**A comparison of band gaps for crystals that contain cadmium**

The 10 crystals that contain cadmium in the table below are compared by their band gaps, which were computed with CP2K 2026.2 at the PBEsol level. Before these calculations, the structures of the crystals had been relaxed with a different method, PBE. While the other values come from the calculations, the mean atomic mass is fixed by the formula of each crystal.

| crystal | structure | mean atomic mass (u) | band gap (eV) |
|---|---|---|---|
| ZnCdSi | P-6m2 | 68.6 | 0.0 |
| CaIn10Cd | P6/mmm | 108.4 | 0.0 |
| CdHgAsI | R3m | 128.7 | 0.0 |
| CdPd2 | P6_3/mmc | 108.4 | 0.0 |
| ZnCdPbO4 | Pmma | 64.1 | 0.0 |
| ZnCdSnO4 | Pmma | 51.5 | 0.3 |
| Cd6Te5Se | P31m | 116.0 | 0.4 |
| ZnCdGeO4 | Pmma | 44.9 | 0.5 |
| CdPdO2 | Pmna | 62.7 | 0.7 |
| ZnCdSiO4 | Pmma | 38.6 | 1.0 |

There is a tendency in the table for a higher mean atomic mass to go together with a smaller band gap, even if not every crystal fits it. Cd6Te5Se does not follow this trend, however: its mean atomic mass is higher than that of ZnCdPbO4 (116.0 u against 64.1 u), yet its band gap, 0.4 eV, is larger than the 0.0 eV of ZnCdPbO4. Moving down the group in ZnCdSiO4 1.0 eV, ZnCdGeO4 0.5 eV, ZnCdSnO4 0.3 eV, ZnCdPbO4 0.0 eV, where only one element is varied, the band gap becomes smaller with each step. If the table is split into the 5 crystals that contain oxygen and the others, the mean band gap is 0.5 eV for the first group and 0.1 eV for the second.